We calculated the bulk modulus and shear modulus of 12 crystals that contain tin. The method was r2SCAN, and the runs were done in the unnamed code.

```
crystal	structure	bulk modulus (GPa)	shear modulus (GPa)
RbSnI3	cubic perovskite	17.27	8.14
Sn9Pb3O16	C222	55.34	18.08
SrCdSnH2	P3m1	39.08	26.21
SiSn	NiAs type	67.80	26.51
CdSnAsP	Cc	59.88	28.59
Ni2AgSn	Heusler	151.26	35.55
Sn5C3	P-43m	90.23	42.27
Ca3SnO	Pm-3m	60.43	51.38
GeSn5N8	I-4	103.96	51.66
Cd2SnO4	Pbam	155.99	52.74
Zr5Sn3	P6_3/mcm	110.88	59.87
BaSrTiSnO6	F-43m	173.09	107.37
```

The shear modulus and the bulk modulus tend to move together. A higher shear modulus usually comes with a higher bulk modulus. There can be exceptions. Ca3SnO and Ni2AgSn break the pattern. The shear modulus of Ca3SnO is higher: 51.38 GPa against 35.55 GPa. But its bulk modulus is lower: 60.43 GPa against 151.26 GPa.